The table below lists the formation energy, volume per atom and maximum atomic spin moment of 9 crystals that contain cobalt, calculated with PBEsol in GPAW. The mean atomic mass is obtained from the composition and does not depend on the calculations.

| crystal | structure | formation energy (eV/atom) | volume per atom (Å³) | mean atomic mass (u) | max. spin moment of an atom (μB) |
|---|---|---|---|---|---|
| Hf2CoNi3Si4 | C222 | -0.8137 | 13.251 | 70.43 | 0.5 |
| GaFe2Co3 | P4/mmm | -0.1360 | 11.306 | 59.70 | 2.7 |
| CoSi2 | P6/mmm | 0.2371 | 12.199 | 38.37 | 0.3 |
| Fe2CoO4 | spinel | -1.1064 | 9.303 | 33.52 | 2.1 |
| CoMo3 | Immm | 0.1733 | 14.217 | 86.70 | 1.1 |
| Co2Cu | P-3m1 | 0.0761 | 10.803 | 60.47 | 1.6 |
| FeCo | Cmmm | 0.0120 | 11.029 | 57.39 | 2.6 |
| Sc2FeCoO6 | R3 | -2.2902 | 10.323 | 30.07 | 3.9 |
| CoAg3 | Cu3Au type | 0.3826 | 15.292 | 95.64 | 1.6 |

In general, the volume per atom is larger where the mean atomic mass is higher, with some exceptions. Not every pair follows the trend, however. Co2Cu has a higher mean atomic mass than CoSi2, with 60.47 u compared with 38.37 u, but its volume per atom of 10.803 Å³ is smaller than the 12.199 Å³ of CoSi2.

For the 4 crystals that contain iron, the volume per atom averages 10.490 Å³. The corresponding figure for the other crystals is 13.152 Å³. Of the crystals in the table, CoAg3 has the largest volume per atom at 15.292 Å³, and Fe2CoO4 the smallest at 9.303 Å³.